Crystals of space group F-43m and their calculated volume per atom, maximum atomic spin moment and formation energy

PBE+U calculations with VASP were performed for 6 crystals of space group F-43m, and the resulting volume per atom, maximum atomic spin moment and formation energy are given in the table.

```
crystal,volume per atom (Å³),max. spin moment of an atom (μB),formation energy (eV/atom)
Eu4CdIr,32.7,6.8,-0.291
CoNi5O8,10.1,3.0,-1.116
Co5HgO8,10.4,2.7,-1.211
Ni6SbPO12,10.4,1.7,-1.547
Mn4CoHgO8,12.1,4.1,-1.650
Na4FeF7,17.4,4.5,-2.791
```

A broad positive correlation between volume per atom and maximum atomic spin moment is observed, with a larger volume per atom mostly going together with a larger maximum atomic spin moment. One counterexample is found in Ni6SbPO12, whose volume per atom is larger than that of CoNi5O8 (10.4 Å³ against 10.1 Å³) while its maximum atomic spin moment is smaller (1.7 μB against 3.0 μB). Averaged over the 3 crystals that contain cobalt, the volume per atom amounts to 10.9 Å³. The average over the rest of the table is 20.2 Å³. The largest volume per atom is found for Eu4CdIr (32.7 Å³), the smallest for CoNi5O8 (10.1 Å³).